The table below collects the Fermi velocity and density of states near the Fermi level for 20 crystals that contain aluminium, computed with LAK in VASP 6.6.1. Before any of these calculations, the crystal structures had been relaxed with PBE, which is another method. As for the mean atomic mass, that's read straight off the formula rather than computed.

```
crystal,structure,mean Fermi velocity (×10⁵ m/s),mean atomic mass (u),DOS within 0.2 eV of the Fermi level (states/eV per atom)
LuZrNbAl,Pmm2,2.7,96.52,1.20
LuHfNbAl,Pmm2,2.6,118.34,1.08
YHfNbAl,Pmm2,2.8,96.82,1.06
TiAl,R-3m,3.0,37.42,1.00
LuTiNbAl,Pmm2,2.7,85.68,0.88
AlNiWMo,F-43m,3.2,91.37,0.77
AlCo2Ni,P-6m2,2.9,50.89,0.77
AlPd3,Cu3Au type,3.8,86.56,0.70
TiAlNiCu,P4mm,4.2,49.27,0.57
TaAl,R-3m,5.2,103.97,0.54
Al3Ni,Cu3Au type,6.9,34.91,0.48
TiAl2Pt,Heusler,4.9,74.23,0.39
Al2In,I4/mmm,13.3,56.26,0.37
AlNi,WC type,6.5,42.84,0.36
Al2Cu,Immm,10.8,39.17,0.34
AlPt,CsCl type,10.8,111.03,0.31
Al2RhIr,P4/mmm,4.6,87.27,0.28
AlWN2,Imm2,4.3,59.71,0.27
Al2NiCu,Cm,8.4,44.05,0.23
TaAlN2,P-3m1,5.4,58.99,0.20
```

As a rough rule in this table, a higher density of states near the Fermi level goes along with a lower Fermi velocity, with some exceptions. Take Al3Ni and AlWN2, though. The density of states near the Fermi level of Al3Ni is higher, 0.48 states/eV per atom to 0.27 states/eV per atom, but its Fermi velocity, at 6.9 ×10⁵ m/s, is higher than the 4.3 ×10⁵ m/s of AlWN2.